### Distance to the site's neighbours and change in volume per atom across point defects in crystals that contain tellurium

Below are the distance to the site's neighbours and change in volume per atom of 10 point defects in crystals that contain tellurium, all computed with PBEsol using VASP 6.6.1.

| crystal | crystal structure | defect | mean distance to neighbours (Å) | change in volume (%) |
|---|---|---|---|---|
| Cd4TeSeS2 | R3m | 25% Al | 2.4893 | −2.784 |
| CdHg2Te3 | P3m1 | As-doped, cell of 24 atoms | 2.5787 | −2.146 |
| ZnTe | I-4m2 | 12.5% Li, +1.5% biaxial strain in the (001) plane | 2.6327 | −0.392 |
| Cd4TeSe2S | P3m1 | In-doped, cell of 32 atoms | 2.6360 | 1.157 |
| TeSe5 | P1 | 10% Sb | 2.7258 | 0.475 |
| Cd2HgTe3 | P3m1 | 25% Ga | 2.7392 | −0.931 |
| CdTe | wurtzite | Mg-doped, cell of 36 atoms | 2.7890 | −0.132 |
| CrTe | NiAs type | 8.33% I | 2.8640 | 1.684 |
| MgCdHgTe3 | P3m1 | In-doped, cell of 36 atoms | 2.8810 | 0.984 |
| HgTe | zinc blende | 6.25% Sb | 2.9798 | 1.973 |

The largest distance to the site's neighbours belongs to HgTe with 6.25% Sb at 2.9798 Å, the smallest distance to the site's neighbours to Cd4TeSeS2 with 25% Al at 2.4893 Å. On the whole, the change in volume per atom is larger where the distance to the site's neighbours is larger. Mg-doped CdTe and In-doped Cd4TeSe2S are an exception. With 2.7890 Å against 2.6360 Å, Mg-doped CdTe has the larger distance to the site's neighbours, yet its change in volume per atom of −0.132 % is smaller than the 1.157 % of In-doped Cd4TeSe2S. Averaged over the 3 crystals that contain selenium, the distance to the site's neighbours is 2.6170 Å. For the others it is 2.7806 Å.